# Exercise: comparing Poisson's ratio, shear modulus and elastic constant C33 across crystals of space group P4/mmm

Let us work through a set of 12 crystals of space group P4/mmm. Their Poisson's ratio, shear modulus and elastic constant C33 were calculated with UPET at the PET-MAD-S 1.6 level and are listed below. The mean atomic mass needs no calculation of the electronic structure. The formula is enough to give it.

| crystal | Poisson's ratio | shear modulus (GPa) | C33 (GPa) | mean atomic mass (u) |
|---|---|---|---|---|
| LiAs | 0.3794 | 14 | 87.1 | 40.93 |
| LiSb | 0.3408 | 15 | 60.1 | 64.35 |
| SrMg2Al | 0.2454 | 20 | 61.2 | 40.80 |
| HgSnTeSe | 0.3122 | 22 | 72.8 | 131.47 |
| Cu2RuMo | 0.4012 | 40 | 199.7 | 81.03 |
| YSc2As3 | 0.2134 | 60 | 189.5 | 67.26 |
| HfAl | 0.2684 | 62 | 165.7 | 102.74 |
| Ba2TaInO6 | 0.2500 | 87 | 229.2 | 66.64 |
| AgIr2W | 0.3038 | 88 | 288.1 | 169.04 |
| HfTa3C4 | 0.2495 | 148 | 595.5 | 96.17 |
| NbVC2 | 0.2484 | 153 | 579.9 | 41.97 |
| HfNbC2 | 0.2147 | 178 | 580.8 | 73.85 |

- The highest shear modulus in the table belongs to HfNbC2 (178 GPa). The lowest belongs to LiAs (14 GPa).
- In most rows, the elastic constant C33 is higher when the shear modulus is higher. This is a tendency rather than a strict rule.
- Compare SrMg2Al and LiAs. SrMg2Al has the higher shear modulus, 20 GPa against 14 GPa. But its elastic constant C33, 61.2 GPa, is lower than the 87.1 GPa of LiAs.
- The same kind of exception turns up again for HfAl and Cu2RuMo. Here HfAl has the higher shear modulus, 62 GPa against 40 GPa for Cu2RuMo, yet its elastic constant C33 of 165.7 GPa is lower than the 199.7 GPa found for Cu2RuMo.
- The mean shear modulus is 160 GPa for the 3 crystals that contain carbon and 45 GPa for those that do not.